For 13 elemental crystals, the table gives shear modulus and elastic constant C44 as calculated with PET-MAD-S 1.6 in UPET.

| crystal | shear modulus (GPa) | C44 (GPa) |
|---|---|---|
| Re (fcc) | 192.31 | 211.98 |
| Ru (hcp) | 153.30 | 131.42 |
| Hf (hcp) | 48.93 | 42.25 |
| Cu (fcc) | 44.25 | 66.26 |
| Al (I4/mmm) | 31.25 | 36.90 |
| V (bcc) | 24.80 | 16.37 |
| Mg (hcp) | 20.60 | 20.61 |
| Lu (hcp) | 20.12 | 20.13 |
| Mg (bcc) | 16.66 | 42.81 |
| Lu (fcc) | 13.72 | 25.20 |
| Te (P3_221) | 8.21 | 22.85 |
| Li (bcc) | 4.48 | 10.12 |
| K (bcc) | 1.26 | 3.09 |

Re shows the highest elastic constant C44 here (211.98 GPa), K the lowest (3.09 GPa). A tendency is clear: where the shear modulus is higher, the elastic constant C44 is mostly higher too. Compare V with Lu (fcc): V has the higher shear modulus, 24.80 GPa against 13.72 GPa, and still its elastic constant C44 (16.37 GPa) is lower than that of Lu (fcc) (25.20 GPa).